Crystals of space group Ama2: calculated longitudinal speed of sound and Young's modulus

We calculate the longitudinal speed of sound and Young's modulus of 12 crystals of space group Ama2 with MACE-MPA-0 in MACE 0.3.16, and the table below gives the results.

```
crystal      longitudinal speed of sound (km/s)  Young's modulus (GPa)
SnPb2Se4                                    2.4                  25.83
GaCd2AgO4                                   4.3                  47.80
In2CdTe2Se2                                 2.8                  31.57
Cr2MoSi                                     7.3                 305.82
AlInAg2Se4                                  3.4                  32.01
Zn2GaAgS4                                   4.6                  57.08
MgGeSbAs                                    3.7                  27.70
VMnBe                                       6.9                 199.55
Ni2CuSn                                     4.7                 138.82
TaNb2Sb                                     5.5                 234.21
Ta2NbSb                                     5.2                 224.85
MgMn2Ir                                     4.1                 106.52
```

SnPb2Se4 gives the lowest Young's modulus we find in this table, 25.83 GPa, while Cr2MoSi gives the highest Young's modulus, 305.82 GPa. Crystals with a higher longitudinal speed of sound mostly have a higher Young's modulus as well.

GaCd2AgO4 and MgMn2Ir go against this tendency: GaCd2AgO4 has the higher longitudinal speed of sound (4.3 km/s against 4.1 km/s), yet its Young's modulus is lower, 47.80 GPa against 106.52 GPa. The 3 crystals that contain selenium have a mean Young's modulus of 29.80 GPa, the others one of 149.15 GPa.